The effective electron mass and mean nearest-neighbour distance shown below were computed for 10 crystals that contain lutetium using r2SCAN in GPAW. Unlike the other columns, the mean atomic mass is fixed by the formula and needs no calculation.

| crystal | structure | mean atomic mass (u) | electron mass (mₑ) | mean nearest-neighbour distance (Å) |
|---|---|---|---|---|
| Lu2TaNbO8 | I-4m2 | 62.65 | 1.05 | 1.90 |
| LuScB2S6 | R-3 | 43.39 | 1.06 | 1.98 |
| LuYAl2O6 | R3 | 41.38 | 0.49 | 2.00 |
| LaLuAl2O6 | P4/mmm | 46.38 | 0.52 | 2.00 |
| Lu2H2C | I-4m2 | 72.79 | 1.49 | 2.12 |
| LuScO3 | P3m1 | 53.58 | 1.01 | 2.15 |
| LuYO3 | Pnma | 62.37 | 0.47 | 2.19 |
| LuVS4 | I4_1/amd | 59.03 | 0.60 | 2.24 |
| Lu3C2I | P-3m1 | 112.64 | 0.34 | 2.54 |
| LiLuRhSb | F-43m | 101.64 | 0.32 | 2.83 |

Crystals with a larger mean nearest-neighbour distance tend to have a smaller effective electron mass. An example of an exception is provided by LuScO3 and LuYAl2O6. The mean nearest-neighbour distance is larger for LuScO3 (2.15 Å) than for LuYAl2O6 (2.00 Å), but the effective electron mass is larger for LuScO3, at 1.01 mₑ against 0.49 mₑ.